This table gathers calculated values of band gaps for 12 crystals of space group R-3m that contain sulfur. The calculations used r2SCAN and were run in GPAW. The crystal structures were relaxed beforehand with PBEsol. The mean atomic mass comes from the formula alone and needs no calculation.

| crystal | band gap (eV) | mean atomic mass (u) |
|---|---|---|
| Ag2SeS | 0.00 | 82 |
| Sn2TeS | 0.00 | 99 |
| Pb2SeS | 0.49 | 131 |
| CdPbS2 | 1.09 | 96 |
| NaPt2S3 | 1.24 | 85 |
| MgS2 | 1.41 | 29 |
| KPt2S3 | 1.42 | 88 |
| LiYS2 | 2.25 | 40 |
| RbLuS2 | 2.60 | 81 |
| KLuS2 | 2.64 | 70 |
| KYS2 | 2.70 | 48 |
| SrMgS2 | 3.02 | 44 |

As a general tendency, the mean atomic mass is lower in crystals whose band gap is larger. The trend does not hold for KLuS2 and MgS2. Although KLuS2 has the larger band gap (2.64 eV versus 1.41 eV), its mean atomic mass of 70 u is higher than the 29 u of MgS2.